SevenNet calculations at the SevenNet-l3i5+D3(BJ) level were carried out for 10 crystals of space group R3m, and the resulting Poisson's ratio and mean nearest-neighbour distance are tabulated below.

| crystal | Poisson's ratio | mean nearest-neighbour distance (Å) |
|---|---|---|
| Zr2BrN2Cl | 0.3033 | 2.37 |
| ZnGeN2 | 0.3117 | 1.88 |
| ScSbTeSe2 | 0.3222 | 2.77 |
| AlSbTeSe2 | 0.3290 | 2.72 |
| LuScNi2Sb2 | 0.3471 | 2.63 |
| HfSiC2 | 0.3608 | 1.97 |
| ZnAlTlO4 | 0.3665 | 1.97 |
| ZnGaTlO4 | 0.3690 | 2.02 |
| LiCd5O3F5 | 0.3730 | 2.15 |
| ZnInTlO4 | 0.3754 | 2.10 |

No clear relation between the mean nearest-neighbour distance and the Poisson's ratio is apparent in this table. When one element is replaced by its heavier group homologues, as in ZnAlTlO4 0.3665, ZnGaTlO4 0.3690, ZnInTlO4 0.3754, the Poisson's ratio is found to increase at each step.